Minimum optical phonon frequency, band gap and maximum zone-centre phonon frequency without LO shift of crystals that contain aluminium

Below are 6 crystals that contain aluminium. For each one the table gives the minimum optical phonon frequency, band gap and maximum zone-centre phonon frequency without LO shift, as calculated with LDA in Quantum ESPRESSO 7.5.

```
crystal                min. optical phonon at Γ (cm⁻¹)  band gap (eV)  max. phonon at Γ, no LO shift (cm⁻¹)
Al3GaIn2N6 (P3m1)                                79.61            1.8                                 739.6
LaScAl2O6 (R32)                                -210.77            3.8                                 783.4
GaAlP2 (Pmc2_1)                                  74.08            1.3                                 442.0
Al2SbP (R-3m)                                   112.49            0.0                                 310.3
Al2CS (P3m1)                                    145.97            1.5                                 744.8
AlCuRu (half-Heusler)                           228.65            0.0                                 294.4
```

Crystals with a higher maximum zone-centre phonon frequency without LO shift tend to have a larger band gap as well, though there are exceptions. Counterexample: Al2CS, maximum zone-centre phonon frequency without LO shift 744.8 cm⁻¹, band gap 1.5 eV, against Al3GaIn2N6, maximum zone-centre phonon frequency without LO shift 739.6 cm⁻¹, band gap 1.8 eV. The maximum zone-centre phonon frequency without LO shift is higher for Al2CS, the band gap smaller. Any negative entry among the phonon frequencies below marks an imaginary frequency, which tells us this form of the structure is not stable.